### Crystals that contain nitrogen: calculated elastic constant C44, volume per atom and formation energy

For 11 crystals that contain nitrogen, the elastic constant C44, volume per atom and formation energy were calculated with MACE-MPA-0, using MACE 0.3.16. The results are given in the following table.

| crystal | C44 (GPa) | volume per atom (Å³) | formation energy (eV/atom) |
|---|---|---|---|
| Ni8CN (P4/mmm) | 62 | 10.1 | 0.105 |
| TaCrN2 (R-3m) | 105 | 9.5 | -0.694 |
| Zr3Ti4N7 (R3m) | 156 | 10.7 | -1.718 |
| Sc2AlGaN4 (P3m1) | 53 | 12.8 | -1.279 |
| AlB2N3 (I-4m2) | 206 | 7.4 | -1.030 |
| Zr5NbC3N3 (P3m1) | 171 | 12.4 | -1.270 |
| InBAsN (P3m1) | 16 | 15.6 | -0.036 |
| MgGeN2 (P3m1) | 54 | 12.5 | -0.447 |
| Hf2TiCN2 (I4mm) | 162 | 11.3 | -1.564 |
| PaN (rock salt) | 64 | 15.2 | -1.716 |
| ZrNbN2 (P4/mmm) | 58 | 11.6 | -1.341 |

Crystals with a larger volume per atom generally had a lower elastic constant C44. A comparison of Zr5NbC3N3 and Ni8CN gave a contrary result: Zr5NbC3N3 had a larger volume per atom (12.4 Å³, against 10.1 Å³ for Ni8CN), but its elastic constant C44 was higher (171 GPa, against 62 GPa). The elastic constant C44 was highest for AlB2N3, at 206 GPa, and lowest for InBAsN, at 16 GPa. The volume per atom was almost equal for Zr5NbC3N3 (12.4 Å³) and MgGeN2 (12.5 Å³), whereas the elastic constant C44 was 171 GPa for the former and 54 GPa for the latter.